## Calculated density, entropy at 298 K and elastic constant C12 for crystals that contain antimony

The table below lists the density, entropy at 298 K and elastic constant C12 of 6 crystals that contain antimony, all calculated with LDA in VASP.

```
crystal     structure  density (g/cm³)  entropy at 298 K (J/(K·mol of atoms))  C12 (GPa)
Li2PdSb         F-43m              6.6                                  30.06      74.74
MgNiSb   half-Heusler              6.4                                  31.06      64.70
MgPtSb   half-Heusler              9.3                                  35.81      86.09
AlSb      zinc blende              4.3                                  33.00      42.49
Li3Sb           Fm-3m              3.6                                  26.42      28.71
Na3Sb           Fm-3m              3.2                                  41.93      23.77
```

The elastic constant C12 is highest for MgPtSb and lowest for Na3Sb, at 86.09 GPa and 23.77 GPa respectively. Without exception, the crystals fall in the same sequence whether ranked by elastic constant C12 or by density.